Crystals of space group I4_1/a: formation energy, effective hole mass and minimum direct gap

We use the unnamed code to calculate, with r2SCAN, the formation energy, effective hole mass and minimum direct gap of 11 crystals of space group I4_1/a. The table collects the results.

| crystal | formation energy (eV/atom) | hole mass (mₑ) | minimum direct gap (eV) |
|---|---|---|---|
| Li4HN | -0.46 | 2.57 | 2.85 |
| HfGeS4 | -0.94 | 0.63 | 0.86 |
| CaWS4 | -1.09 | 1.32 | 1.20 |
| SrWS4 | -1.18 | 1.47 | 1.50 |
| BaWS4 | -1.25 | 1.42 | 1.85 |
| LaNbSe4 | -1.33 | 0.95 | 1.07 |
| LaNbS4 | -1.60 | 1.13 | 1.58 |
| ZnMoO4 | -1.90 | 3.01 | 2.28 |
| NbBiO4 | -2.28 | 1.26 | 3.46 |
| ScNbO4 | -3.34 | 1.85 | 4.09 |
| LuNbO4 | -3.43 | 2.06 | 4.30 |

On the whole, the crystals with the larger effective hole mass also have the larger minimum direct gap. The tendency fails for SrWS4 against NbBiO4: the effective hole mass of SrWS4 is larger (1.47 mₑ versus 1.26 mₑ), and still its minimum direct gap is smaller (1.50 eV versus 3.46 eV). Going down the group in CaWS4 1.20 eV, SrWS4 1.50 eV, BaWS4 1.85 eV, the minimum direct gap increases every time.